Crystals that contain selenium: band gaps

We calculated the band gaps of 10 crystals that contain selenium. The method was LDA, and the program was Elk 10.4.9. Before these calculations, all structures had been relaxed with HSE06. The mean atomic mass is derived from the formula of each crystal. It is not an output of the calculations. The band gaps in this study come from LDA. Such band gaps are usually smaller than measured ones. The calculations do not establish that each crystal can be made. Some of the crystals exist only on paper.

```
crystal,band gap (eV),mean atomic mass (u)
PbSe (rock salt),0.3,143.1
MgPb2SeS2 (I4/mmm),0.9,97.0
MgSe (zinc blende),2.4,51.6
Mg4TeSe3 (Pm-3m),1.1,57.7
Cu2Se (Pn-3m),1.4,68.7
MgSn2SeS2 (I4/mmm),0.3,67.5
InAgTeSe (I2_12_12_1),0.0,107.3
CdSe (zinc blende),0.3,95.7
Mg2SeS (P-4m2),2.6,39.9
AlAgSe2 (I-42d),1.0,73.2
```

- Of all crystals listed, Mg2SeS has the largest band gap (2.6 eV). InAgTeSe has the smallest band gap (0.0 eV).
- Crystals with a larger band gap tend to have a lower mean atomic mass. The trend is not strict.
- The trend does not hold for MgPb2SeS2 and MgSn2SeS2. MgPb2SeS2 has a larger band gap than MgSn2SeS2 (0.9 eV and 0.3 eV). Its mean atomic mass of 97.0 u is still higher than the 67.5 u of MgSn2SeS2.